We calculated the maximum atomic spin moment and lattice parameter a of 6 crystals of space group Pmmn that contain oxygen with PBEsol, using the unnamed plane-wave code, and list them in the following table. The mean atomic mass is not a calculated result but follows from the chemical formula.

```
crystal    mean atomic mass (u)  max. spin moment of an atom (μB)   a (Å)
LiV2O5                     23.6                              0.35  3.5565
NaV2O5                     25.6                              0.35  3.5774
KV2O5                      27.6                              0.36  3.6355
RbV2O5                     33.4                              0.36  3.6587
Gd4BiSbO4                 102.4                              6.83  3.8452
Li2VAlO4                   19.5                              1.38  4.0339
```

Crystals with a larger maximum atomic spin moment tend to have a larger lattice parameter a as well. The trend does not hold for Gd4BiSbO4 and Li2VAlO4, among others: Gd4BiSbO4 has the larger maximum atomic spin moment of the two (6.83 μB against 1.38 μB) but a smaller lattice parameter a (3.8452 Å against 4.0339 Å).